Using OFR2 in VASP, we calculated the net spin moment per atom and density of states near the Fermi level of 7 crystals of three elements, and the results are collected in the table below. The structures used here come from an earlier relaxation with PBEsol, a different method from the one used for the values. The mean atomic mass needs no calculation of this kind, as it follows from the formula alone.

```
crystal   structure  net moment per atom (μB)  DOS within 0.2 eV of the Fermi level (states/eV per atom)  mean atomic mass (u)
FeCo3B4          Pm                     0.120                                                      0.431                  34.5
Mn4Co3Ni     P4/mmm                     2.116                                                      0.705                  56.9
Cr2CoSe4       C2/m                     1.001                                                      0.315                  68.4
Ti2Ta3N5      P-6m2                     0.166                                                      0.300                  70.9
Mn4Co3Pt     P4/mmm                     2.128                                                      0.655                  74.0
Co2NiPt      P4/mmm                     1.160                                                      0.857                  92.9
Mn2PdPt        Pmmm                     2.212                                                      0.337                 102.8
```

- The net spin moment per atom spans the range from 0.120 μB for FeCo3B4 to 2.212 μB for Mn2PdPt.
- As a loose trend, the mean atomic mass is higher in those crystals whose net spin moment per atom is larger.
- One pair that breaks the pattern is Mn4Co3Ni and Ti2Ta3N5. Although Mn4Co3Ni has a larger net spin moment per atom (2.116 μB, compared with 0.166 μB for Ti2Ta3N5), its mean atomic mass is lower (56.9 u, compared with 70.9 u).
- Those 3 crystals that contain manganese come out at 2.152 μB for the mean net spin moment per atom, and the remaining crystals at 0.612 μB.